# Effective hole mass, mean nearest-neighbour distance and band gap across crystals of space group Cm

Table entries give the effective hole mass, mean nearest-neighbour distance and band gap for 12 crystals of space group Cm. These values come from PBEsol calculations carried out in Quantum ESPRESSO 7.5. The column of mean atomic masses is derived from the formula, not from the calculations.

```
crystal	hole mass (mₑ)	mean nearest-neighbour distance (Å)	band gap (eV)	mean atomic mass (u)
Al4SbAs3	0.22	2.479	0.94	57
ZrTiPb2O6	0.53	2.012	2.73	65
Y3Ga2InN6	0.58	2.202	1.28	50
Y2Sc2AlN5	0.56	2.146	0.38	36
GaBiO3	0.83	1.962	2.01	65
In2GeSnO7	1.99	1.890	1.68	48
Cd6SeS5	0.29	2.534	0.88	76
Al7AsP6	0.33	2.372	1.35	32
AlGa3AsP3	0.20	2.365	1.32	50
Li4SiGeO6	2.58	1.756	4.19	19
Sc3AlIn3N7	0.73	2.190	1.30	43
Tl3AsSeS2	0.60	2.596	0.73	119
```

The effective hole mass ranges from 0.20 mₑ for AlGa3AsP3 to 2.58 mₑ for Li4SiGeO6. A larger mean nearest-neighbour distance usually goes together with a smaller effective hole mass in this table. Tl3AsSeS2 and AlGa3AsP3 run against this tendency. Tl3AsSeS2 has the larger mean nearest-neighbour distance (2.596 Å against 2.365 Å), yet its effective hole mass is larger (0.60 mₑ against 0.20 mₑ). Among the 4 entries that contain oxygen, the mean effective hole mass is 1.48 mₑ. Among the other entries, it is 0.44 mₑ.